### Crystals that contain oxygen: elastic constant C13, shear modulus, bulk modulus and mean nearest-neighbour distance

The table below gives elastic constant C13, shear modulus, bulk modulus and mean nearest-neighbour distance for 7 crystals that contain oxygen, calculated with HSE06 using the unnamed plane-wave code.

```
crystal            C13 (GPa)  shear modulus (GPa)  bulk modulus (GPa)  mean nearest-neighbour distance (Å)
SrMnSO6 (P312)         61.93                67.72               132.9                                 1.78
ZnO (wurtzite)        104.41                46.89               144.7                                 1.98
AlGaAg2O4 (R-3m)       71.66                55.08               162.9                                 1.99
SrYFe2O5 (P4/mmm)      68.90                73.06               148.5                                 2.10
Sr4CaO5 (I4/m)         52.66                62.02                95.7                                 2.49
SnO2 (I-42d)           12.82                 8.25                16.2                                 1.93
Cd2SeO (P-4m2)         62.03                17.22                69.5                                 2.38
```

As a rule, the bulk modulus is higher where the elastic constant C13 is higher. This is a tendency, not a strict law. Compare ZnO with AlGaAg2O4. Although ZnO has the higher elastic constant C13 (104.41 GPa, against 71.66 GPa), its bulk modulus of 144.7 GPa is lower than the 162.9 GPa of AlGaAg2O4.

The highest elastic constant C13 here is that of ZnO, 104.41 GPa, and the lowest is that of SnO2, 12.82 GPa. Compare SrMnSO6 and Cd2SeO. Their elastic constants C13, 61.93 GPa and 62.03 GPa, are close, while their bulk moduli are not: 132.9 GPa for SrMnSO6, 69.5 GPa for Cd2SeO.